Formation energy and density across crystals that contain nitrogen, computed values

This report covers 7 crystals that contain nitrogen. Their formation energy and density were obtained from PBEsol calculations carried out with VASP.

| crystal | structure | formation energy (eV/atom) | density (g/cm³) |
|---|---|---|---|
| Zr2Hf2CN3 | I4/mmm | -1.7562 | 10.44 |
| TiNb7N8 | Cmmm | -1.3120 | 8.12 |
| Al3Ga3Sb2N4 | Cm | -0.4738 | 5.44 |
| Ga5BP2N4 | P3m1 | -0.3993 | 5.18 |
| Al3Ga3As5N | Pm | -0.3750 | 4.63 |
| Ga2InN3 | P6_3mc | -0.3583 | 6.46 |
| Al3In2As4N | R3m | -0.2197 | 4.66 |

Crystals with a higher formation energy tend to have a lower density, though this is not a strict rule. Compare Ga2InN3 with Ga5BP2N4. Although Ga2InN3 has a higher formation energy (-0.3583 eV/atom versus -0.3993 eV/atom), its density is higher (6.46 g/cm³ versus 5.18 g/cm³). Zr2Hf2CN3 has the highest density in the table, at 10.44 g/cm³, and Al3Ga3As5N has the lowest density, at 4.63 g/cm³.